**Computed elastic constant C44, Young's modulus and elastic constant C11 for a set of crystals that contain copper**

The table lists the elastic constant C44, Young's modulus and elastic constant C11 of 12 crystals that contain copper, calculated with EAM in LAMMPS. Unlike the other columns, the mean atomic mass requires no calculation, only the formula.

| crystal | C44 (GPa) | mean atomic mass (u) | Young's modulus (GPa) | C11 (GPa) |
|---|---|---|---|---|
| Co3Ni3Cu2 (P-4m2) | 108.6 | 60 | 189.0 | 219.55 |
| CuPd3 (I4/mmm) | 75.2 | 96 | 135.7 | 213.16 |
| CoCu (WC type) | 49.5 | 61 | 159.9 | 236.19 |
| TaAl6Cu (P4/mmm) | 46.0 | 51 | 68.5 | 105.45 |
| CoCuPt (P3m1) | 44.8 | 106 | 136.7 | 265.86 |
| NiCu2Pt (R-3m) | 44.7 | 95 | 136.9 | 246.27 |
| Al6CuAg (P4/mmm) | 43.4 | 42 | 94.5 | 151.90 |
| TaCu5 (P6_322) | 42.2 | 83 | 129.5 | 198.60 |
| Al2NiCuPt (P3m1) | 38.6 | 74 | 95.9 | 160.56 |
| Fe8Ni3Cu (P-3m1) | 35.9 | 57 | 105.8 | 234.09 |
| CoCuAg (P3m1) | 33.8 | 77 | 105.7 | 199.23 |
| AlCu7Ag8 (P3m1) | 28.0 | 83 | 87.9 | 161.04 |

The Young's modulus and the elastic constant C11 broadly increase together across the table. Co3Ni3Cu2 and CoCuPt depart from this. Co3Ni3Cu2 has the higher Young's modulus (189.0 GPa against 136.7 GPa), yet its elastic constant C11 is lower (219.55 GPa against 265.86 GPa). At the two ends of the range in Young's modulus stand Co3Ni3Cu2, with 189.0 GPa, and TaAl6Cu, with 68.5 GPa.